### Computed formation energy and band gap for crystals that contain sulfur

For 8 crystals that contain sulfur, the formation energy and band gap have been calculated with PBE+D3(BJ), using Quantum ESPRESSO. The results are collected in the table below. The mean atomic mass is included for reference. It is obtained from the formula and does not depend on the calculations.

| crystal | structure | mean atomic mass (u) | formation energy (eV/atom) | band gap (eV) |
|---|---|---|---|---|
| As8S9 | R-3m | 52 | -0.17 | 0.00 |
| GaIn2Se2S2 | P3m1 | 74 | -0.52 | 0.00 |
| AgS2N | Imm2 | 46 | 0.43 | 0.00 |
| GeS2 | CdI2 type | 46 | -0.36 | 0.61 |
| Sn2SeS3 | Pmc2_1 | 69 | -0.49 | 0.70 |
| InS | P-6m2 | 73 | -0.60 | 0.74 |
| HgSO4 | Pmn2_1 | 49 | -1.06 | 1.46 |
| ZnGa2S4 | P-42m | 48 | -0.83 | 2.11 |

Where the formation energy is higher, the band gap is usually smaller. One departure from the trend concerns GeS2 and GaIn2Se2S2. With a formation energy of -0.36 eV/atom, GeS2 lies above GaIn2Se2S2 at -0.52 eV/atom, but its band gap, 0.61 eV, is larger than that of GaIn2Se2S2, 0.00 eV.